Calculated density of states near the Fermi level and substitution energy for scandium-doped crystals

Below are 16 scandium-doped crystals, each with its density of states near the Fermi level and substitution energy as calculated with PBE in Quantum ESPRESSO.

```
crystal     crystal structure                                                              defect  DOS within 0.4 eV of the Fermi level (states/eV per atom)  substitution energy (eV)
Zr3TiN4                  R-3m                                          Sc-doped, cell of 32 atoms                                                       0.35                    -0.561
YB2                    P6/mmm                                          Sc-doped, cell of 24 atoms                                                       0.33                    -0.516
CaLi4CdGe2               R-3m                                          Sc-doped, cell of 32 atoms                                                       0.27                    -0.055
YCI                         –                                   Sc-doped, sheet, cell of 24 atoms                                                       0.27                     0.453
Nb                        bcc                                          Sc-doped, cell of 32 atoms                                                       1.41                     0.578
Hf2TaWC3                  R3m                                          Sc-doped, cell of 28 atoms                                                       0.41                    -0.091
Ti                        hcp                                          Sc-doped, cell of 36 atoms                                                       1.25                     0.221
YCu4Au                  F-43m                                          Sc-doped, cell of 24 atoms                                                       0.50                     0.174
CaIn2                P6_3/mmc                                          Sc-doped, cell of 36 atoms                                                       0.26                     0.802
Zr4CN3                   R-3m                                          Sc-doped, cell of 32 atoms                                                       0.27                    -0.100
TiCoNiSi3                 R3m  Sc-doped, −1% biaxial strain in the (0001) plane, cell of 24 atoms                                                       0.44                     0.574
HfTaNbC3                P-3m1                                          Sc-doped, cell of 36 atoms                                                       0.28                     0.620
TaNbC2                  P-6m2                                          Sc-doped, cell of 36 atoms                                                       0.71                     0.737
HfN                 rock salt                                          Sc-doped, cell of 32 atoms                                                       0.30                    -0.923
Hf2Cu                  I4/mmm                                          Sc-doped, cell of 27 atoms                                                       0.61                     0.041
TiAl6W                 P4/mmm                                          Sc-doped, cell of 32 atoms                                                       0.36                     0.274
```

The density of states near the Fermi level ranges from 0.26 states/eV per atom for Sc-doped CaIn2 up to 1.41 states/eV per atom for Sc-doped Nb. The density of states near the Fermi level and the substitution energy vary here without any clear connection. Mean density of states near the Fermi level: 0.80 states/eV per atom for the 3 crystals that contain niobium, 0.43 states/eV per atom for all others.

The defects are neutral, and their energies are for atoms exchanged with the pure elements.